# A computational survey of densities in crystals of space group Fddd

I calculated the densities of 13 crystals of space group Fddd with PBE in the unnamed plane-wave code and list the results in the table below. The mean atomic mass in the table is not a result of the calculations but follows directly from each formula. Measured volumes are usually slightly smaller than those from PBE, so measured densities are usually slightly higher.

```
crystal  mean atomic mass (u)  density (g/cm³)
LiH2                        3             0.73
CaO                        28             1.96
BN                         12             2.71
Sr2P                       69             2.80
TiSi2                      35             4.06
Ti                         48             4.61
VSi2                       36             4.64
As                         75             4.95
TiGe2                      64             6.62
Cr                         52             7.33
Ni                         59             8.86
TaSi2                      79             8.89
Ru2W                      129            14.35
```

I find the highest density for Ru2W and the lowest for LiH2, at 14.35 g/cm³ and 0.73 g/cm³ respectively. As a rule, though not without exceptions, the crystals with a higher density are also those whose mean atomic mass is higher. Compare VSi2 and Sr2P. The density of VSi2 is higher (4.64 g/cm³ against 2.80 g/cm³), but its mean atomic mass is lower (36 u against 69 u), contrary to the tendency. The atoms of Sr2P occupy more room than those of VSi2 (40.72 Å³ against 12.78 Å³ per atom). Because density is the mean atomic mass divided by the volume per atom, this is why Sr2P is less dense, in spite of its heavier atoms. The tendency fails as well for Ni against As: the density is higher for Ni (8.86 g/cm³ vs. 4.95 g/cm³), but the mean atomic mass of Ni is lower (59 u vs. 75 u). I find As less dense than Ni despite its heavier atoms. The reason is the volume per atom, 25.14 Å³ for As against 11.01 Å³ for Ni, since density is the mean atomic mass divided by that volume.